This section looks at 6 point defects in crystals that contain palladium. For each of them, the gap between filled and empty levels, distance to the site's neighbours, maximum atomic spin moment and change in volume per atom were calculated with PBEsol, using VASP 6.6.1.

```
crystal	crystal structure	defect	gap between filled and empty levels (eV)	mean distance to neighbours (Å)	max. spin moment of an atom (μB)	change in volume (%)
CaPdF6	R-3	Sc-doped, cell of 32 atoms	0.00	2.032	0.210	-1.0
Cs2PdBr4	P4/mmm	Se-doped, cell of 28 atoms	0.09	2.322	0.452	-0.2
Sr2PdO3	Immm	N-doped, cell of 30 atoms	0.10	1.921	0.395	0.7
PdSeO4	C2/c	25% Ag	0.15	2.144	0.375	-0.7
Na2PdC2	P-3m1	Co-doped, cell of 30 atoms	0.00	1.875	1.299	-0.8
K2PdCl4	P4/mmm	Sb-doped, cell of 28 atoms	0.42	2.632	0.314	1.8
```

There is a general tendency for the change in volume per atom and the gap between filled and empty levels to rise together, so a larger change in volume per atom usually comes with a larger gap between filled and empty levels. Se-doped Cs2PdBr4 and PdSeO4 with 25% Ag go against this tendency. Se-doped Cs2PdBr4 has the larger change in volume per atom of the two (−0.2 % against −0.7 %), but its gap between filled and empty levels (0.09 eV) is smaller than that of PdSeO4 with 25% Ag (0.15 eV).